For 15 crystals of two elements I calculated the degree of spin polarisation near the Fermi level, mean nearest-neighbour distance and formation energy with PBEsol, running the calculations in VASP. The results are in the table that follows.

| crystal | degree of spin polarisation (%) | mean nearest-neighbour distance (Å) | formation energy (eV/atom) |
|---|---|---|---|
| FeAu (R-3m) | 69.2 | 2.721 | 0.256 |
| Co2As (P4/nmm) | 56.4 | 2.264 | -0.177 |
| CePt (CsCl type) | 56.2 | 3.036 | -0.841 |
| FeCo5 (Cm) | 52.0 | 2.430 | 0.027 |
| Co5W (Pmmm) | 43.6 | 2.427 | 0.061 |
| FeP (Pnma) | 41.4 | 2.207 | -0.763 |
| GaFe (P2_13) | 39.4 | 2.379 | -0.125 |
| MnGa (P2_13) | 25.3 | 2.448 | -0.036 |
| Fe4Co (I4/mmm) | 22.4 | 2.421 | -0.011 |
| Li7Mo (Fm-3m) | 10.8 | 2.919 | 0.413 |
| Al7Co (P-6m2) | 10.2 | 2.667 | -0.062 |
| Co5Ir3 (Cmm2) | 8.8 | 2.466 | 0.048 |
| GdGa (Cmcm) | 3.1 | 2.814 | -0.652 |
| V3Al (Pm-3n) | 1.6 | 2.447 | -0.129 |
| CoIr2 (C2/c) | 1.1 | 2.577 | 0.012 |

As far as this table goes, the mean nearest-neighbour distance does not follow the degree of spin polarisation near the Fermi level in any recognisable way. The degree of spin polarisation near the Fermi level of Co2As (56.4 %) is close to that of CePt (56.2 %). Their mean nearest-neighbour distances, however, differ clearly, at 2.264 Å and 3.036 Å.